Longitudinal speed of sound, Poisson's ratio and formation energy of crystals that contain palladium from calculation

Listed below are 6 crystals that contain palladium, each with its longitudinal speed of sound, Poisson's ratio and formation energy as calculated with PBEsol in VASP.

| crystal | structure | longitudinal speed of sound (km/s) | Poisson's ratio | formation energy (eV/atom) |
|---|---|---|---|---|
| FePd | NiAs type | 5.33 | 0.3352 | 0.04 |
| NiPd | WC type | 5.21 | 0.3583 | 0.10 |
| TiPd7 | Fm-3m | 5.16 | 0.3402 | -0.33 |
| Sc2ZnPd | Heusler | 5.09 | 0.3233 | -0.62 |
| Ca4PdS6 | R-3c | 4.90 | 0.3026 | -1.58 |
| InAuPd2 | P3m1 | 3.69 | 0.4137 | -0.06 |

Between Ca4PdS6 and NiPd lies the full spread in formation energy, from -1.58 eV/atom to 0.10 eV/atom. In general, a higher formation energy goes together with a higher Poisson's ratio, though not in every case. For FePd, the formation energy of 0.04 eV/atom exceeds the -0.33 eV/atom of TiPd7, yet its Poisson's ratio is lower, 0.3352 against 0.3402, contrary to the trend.